**Calculated distance to the site's neighbours and change in volume per atom for point defects in crystals that contain ruthenium**

The table covers 15 point defects in crystals that contain ruthenium. Its columns give the distance to the site's neighbours and change in volume per atom, computed with PET-OMat-S in UPET.

\begin{tabular}{lrrrr}
\hline
crystal & crystal structure & defect & mean distance to neighbours (Å) & change in volume (\%) \\
\hline
ZrRuPb2O6 & I4mm & 4.17\% N & 2.04 & 0.644 \\
ScRu & CsCl type & 25\% Zr & 2.79 & 1.070 \\
Ru7B3 & P6\_3mc & 16.7\% C & 2.12 & -0.109 \\
RuTe2 & Pa-3 & 12.5\% In & 2.93 & 4.635 \\
Co5Ir5Ru2 & P3m1 & 20\% Pt & 2.68 & 0.847 \\
RuGe & P2\_13 & Os-doped, cell of 32 atoms & 2.81 & 0.167 \\
Al4CuRu & P4/mmm & 6.25\% Zn & 2.78 & -0.111 \\
Ru2B3 & P6\_3/mmc & 2.38\% Ga & 2.07 & 1.588 \\
Co3IrRu & Cm & 25\% Cu & 2.59 & 0.158 \\
Ba2TiRuO6 & P4/mmm & 8.33\% N & 1.82 & 0.733 \\
PtRhRu2 & P3m1 & 6.25\% Co & 2.70 & -0.588 \\
RuMo & WC type & W-doped, cell of 36 atoms & 2.76 & 0.137 \\
Au4Ru & R-3m & 25\% Pt, +1.5\% biaxial strain in the (0001) plane & 2.87 & 0.460 \\
RuO2 & Pa-3 & 25\% Bi & 2.39 & 13.874 \\
CoRu & P3m1 & 6.25\% Ni & 2.61 & -0.842 \\
\hline
\end{tabular}

RuTe2 with 12.5% In has the largest distance to the site's neighbours in the table, at 2.93 Å. Ba2TiRuO6 with 8.33% N has the smallest distance to the site's neighbours, at 1.82 Å. The distance to the site's neighbours says little about the change in volume per atom here. The two do not follow each other in any clear way. Take the averages. The 3 crystals that contain oxygen come to 2.08 Å in distance to the site's neighbours, and the rest to 2.64 Å.